For 13 crystals of space group Immm, I calculated net spin moment per atom and density of states near the Fermi level with PBEsol in FLEUR MaX-R8.1, and the table collects them.

| crystal | net moment per atom (μB) | DOS within 0.2 eV of the Fermi level (states/eV per atom) |
|---|---|---|
| Gd2TiN3 | 2.3 | 0.29 |
| Fe4Ni3 | 1.7 | 0.74 |
| Mn2ZnS3 | 1.4 | 0.53 |
| Co4Ni | 1.4 | 1.09 |
| Fe2NiCu2 | 1.1 | 0.74 |
| Co2NiCu2 | 0.7 | 0.93 |
| Ni2Pd | 0.6 | 1.60 |
| Ni2Pt | 0.6 | 1.49 |
| Ni2Au | 0.3 | 1.63 |
| Ti4CrN5 | 0.2 | 0.42 |
| Fe2MoB4 | 0.2 | 0.53 |
| Fe2WB4 | 0.2 | 0.49 |
| InCoAu2Sn2 | 0.2 | 0.68 |

Ni2Au has the highest density of states near the Fermi level here (1.63 states/eV per atom), and Gd2TiN3 the lowest (0.29 states/eV per atom). In this table, density of states near the Fermi level and net spin moment per atom don't appear to be related in any clear way. Averaged over the 7 crystals that contain nickel, the density of states near the Fermi level is 1.17 states/eV per atom, compared with 0.49 states/eV per atom for the rest.